# Computed band gap and lattice parameter a for a set of crystals of space group I4/mmm that contain oxygen

We compute the band gap and lattice parameter a of 12 crystals of space group I4/mmm that contain oxygen with BEEF-vdW, using VASP, and collect the results in the table below.

<table>
<tr><th>crystal</th><th>band gap (eV)</th><th>a (Å)</th></tr>
<tr><td>Ba2NbO4</td><td>0.00</td><td>4.14</td></tr>
<tr><td>Ca2NbO4</td><td>0.00</td><td>4.02</td></tr>
<tr><td>NbPb2O4</td><td>0.00</td><td>4.04</td></tr>
<tr><td>P2SeO2</td><td>0.00</td><td>3.47</td></tr>
<tr><td>As2SeO2</td><td>0.00</td><td>3.63</td></tr>
<tr><td>Sb2SeO2</td><td>0.23</td><td>3.83</td></tr>
<tr><td>Bi2SeO2</td><td>0.42</td><td>3.95</td></tr>
<tr><td>Sr2PbO4</td><td>1.18</td><td>4.32</td></tr>
<tr><td>Sr2SnO4</td><td>2.57</td><td>4.13</td></tr>
<tr><td>AlO</td><td>2.96</td><td>3.55</td></tr>
<tr><td>Al2O3</td><td>4.48</td><td>3.54</td></tr>
<tr><td>Ca2SiO4</td><td>4.50</td><td>3.62</td></tr>
</table>

Sr2PbO4 has the largest lattice parameter a in the table (4.32 Å), and P2SeO2 has the smallest lattice parameter a (3.47 Å). The entries do not reveal a consistent dependence of the band gap on the lattice parameter a.